Films with (110) faces: computed band gap, ionisation energy and electron affinity

The calculations covered 9 films with (110) faces. They were done in VASP with SCAN. The table records the band gap, ionisation energy and electron affinity for each. The crystal structures had been relaxed with r2SCAN before these calculations.

| crystal | crystal structure | film | band gap (eV) | ionisation energy (eV) | electron affinity (eV) |
|---|---|---|---|---|---|
| NbN(110) | I4_1md | 7.1 Å | 0.19 | 2.8 | 2.602 |
| YN(110) | rock salt | 6.9 Å | 1.22 | 3.0 | 1.745 |
| Mg2C(110) | antifluorite | 7.7 Å | 0.46 | 4.0 | 3.560 |
| ZrCoBi(110) | half-Heusler | 4.4 Å | 0.32 | 4.0 | 3.711 |
| HgSe(110) | zinc blende | 4.3 Å | 1.25 | 5.5 | 4.274 |
| InAgSe2(110) | I-42d | 8.6 Å | 1.38 | 5.9 | 4.496 |
| Si3Ge(110) | Pmma | 4.1 Å, H-capped | 2.91 | 5.9 | 3.027 |
| CdS(110) | zinc blende | 6.2 Å | 2.11 | 6.1 | 4.028 |
| TiO2(110) | rutile | 9.8 Å | 1.71 | 7.7 | 6.035 |

We saw a tendency in the table. Where the electron affinity was larger, the ionisation energy was mostly higher too. Compare ZrCoBi(110) with Si3Ge(110). The electron affinity of ZrCoBi(110) was 3.711 eV, that of Si3Ge(110) was 3.027 eV. The ionisation energy came to 4.0 eV and 5.9 eV. So the ionisation energy of ZrCoBi(110) was lower, against the tendency. The largest electron affinity belonged to TiO2(110). It came to 6.035 eV. The smallest belonged to YN(110), at 1.745 eV.